Films that contain sodium: surface energy and mean nearest-neighbour distance

Listed below are 12 films that contain sodium with their surface energy and mean nearest-neighbour distance. These are calculated values, obtained with PET-OMat-S in UPET.

```json
[
  {"crystal": "KNa2Cl3(010)", "crystal structure": "Immm", "film": "14.8 Å", "surface energy (J/m²)": 0.1, "mean nearest-neighbour distance (Å)": 2.8840},
  {"crystal": "Cs2NaInCl6(110)", "crystal structure": "Fm-3m", "film": "14.8 Å", "surface energy (J/m²)": 0.2, "mean nearest-neighbour distance (Å)": 2.7874},
  {"crystal": "NaCrSe2(11-20)", "crystal structure": "R-3m", "film": "5.6 Å", "surface energy (J/m²)": 0.6, "mean nearest-neighbour distance (Å)": 2.5896},
  {"crystal": "Na5BrCl4(11-20)", "crystal structure": "R-3m", "film": "8.0 Å", "surface energy (J/m²)": 0.3, "mean nearest-neighbour distance (Å)": 2.7436},
  {"crystal": "Na3I2Br(11-20)", "crystal structure": "P-6m2", "film": "6.5 Å", "surface energy (J/m²)": 0.2, "mean nearest-neighbour distance (Å)": 2.9868},
  {"crystal": "Na3Bi(110)", "crystal structure": "Fm-3m", "film": "10.7 Å", "surface energy (J/m²)": 0.3, "mean nearest-neighbour distance (Å)": 3.2158},
  {"crystal": "NaYS2(11-20)", "crystal structure": "R-3m", "film": "8.0 Å", "surface energy (J/m²)": 0.8, "mean nearest-neighbour distance (Å)": 2.6661},
  {"crystal": "NaAg4Br5(100)", "crystal structure": "C2/m", "film": "17.9 Å", "surface energy (J/m²)": 0.1, "mean nearest-neighbour distance (Å)": 2.7921},
  {"crystal": "NaCoO2(11-20)", "crystal structure": "R-3m", "film": "4.3 Å", "surface energy (J/m²)": 1.0, "mean nearest-neighbour distance (Å)": 1.9668},
  {"crystal": "NaLiGa8(010)", "crystal structure": "C2/m", "film": "6.3 Å", "surface energy (J/m²)": 0.5, "mean nearest-neighbour distance (Å)": 2.6858},
  {"crystal": "NaCuAs(11-20)", "crystal structure": "P6_3/mmc", "film": "4.1 Å", "surface energy (J/m²)": 0.6, "mean nearest-neighbour distance (Å)": 2.4948},
  {"crystal": "NaC(110)", "crystal structure": "I4_1/acd", "film": "9.6 Å", "surface energy (J/m²)": 0.4, "mean nearest-neighbour distance (Å)": 1.9027}
]
```

The 3 crystals that contain chlorine have a mean surface energy of 0.2 J/m², the others one of 0.5 J/m². Crystals with a higher surface energy tend, on the whole, to have a smaller mean nearest-neighbour distance. This does not hold for NaYS2(11-20) and NaC(110). The surface energy of NaYS2(11-20) is higher, at 0.8 J/m² against 0.4 J/m², but its mean nearest-neighbour distance is larger, at 2.6661 Å against 1.9027 Å. Comparing Na3Bi(110) with NaAg4Br5(100) gives a further counterexample: the surface energy is 0.3 J/m² for Na3Bi(110) and 0.1 J/m² for NaAg4Br5(100), whereas the mean nearest-neighbour distance is 3.2158 Å for Na3Bi(110) and 2.7921 Å for NaAg4Br5(100), so the mean nearest-neighbour distance of Na3Bi(110) is larger despite its higher surface energy.